Each row is one of 8 crystals of space group C2/m. The maximum atomic spin moment and density come from calculations with LDA. The program was CP2K.

\begin{tabular}{lrr}
\hline
crystal & max. spin moment of an atom (μB) & density (g/cm³) \\
\hline
MgVSe2 & 2.883 & 5.2 \\
MnPTe3 & 3.030 & 6.1 \\
CrPSe4 & 3.079 & 5.0 \\
MnAsTe3 & 3.096 & 6.5 \\
CrPTe3 & 3.188 & 6.0 \\
MnSbSe2I & 4.607 & 6.1 \\
MnBiSe2I & 4.619 & 7.0 \\
Mn2As2O7 & 4.735 & 4.7 \\
\hline
\end{tabular}

The density says little about the maximum atomic spin moment here. The two do not follow each other in any clear way.